### A table of bulk modulus, minimum optical phonon frequency and maximum zone-centre phonon frequency without LO shift for crystals of space group Pmm2 that contain tungsten

Here we look at 11 crystals of space group Pmm2 that contain tungsten. Their bulk modulus, minimum optical phonon frequency and maximum zone-centre phonon frequency without LO shift were calculated with PBEsol, using VASP 6.6.1, and are given in the table.

| crystal | bulk modulus (GPa) | min. optical phonon at Γ (cm⁻¹) | max. phonon at Γ, no LO shift (cm⁻¹) |
|---|---|---|---|
| Ta2WMoC4 | 346 | 92 | 648 |
| VWN2 | 378 | 218 | 650 |
| VWC2 | 346 | 211 | 650 |
| TaWCN | 384 | 172 | 684 |
| Ta2WMoP4 | 231 | 74 | 427 |
| NiRuWMo | 295 | 75 | 244 |
| Ta2WMoN4 | 376 | 76 | 604 |
| AgPtW2 | 273 | 65 | 210 |
| TiWC2 | 292 | 152 | 639 |
| PtIrW2 | 349 | 105 | 193 |
| PtRuW2 | 330 | 92 | 203 |

- When we compare the bulk modulus with the minimum optical phonon frequency, we see that a higher bulk modulus usually comes with a higher minimum optical phonon frequency.
- This does not hold for Ta2WMoN4 and TiWC2, though: the bulk modulus of Ta2WMoN4 is higher (376 GPa compared with 292 GPa), yet its minimum optical phonon frequency is lower than that of TiWC2 (76 cm⁻¹ compared with 152 cm⁻¹).
- The 4 crystals that contain molybdenum have a mean minimum optical phonon frequency of 79 cm⁻¹, compared with 145 cm⁻¹ for the others.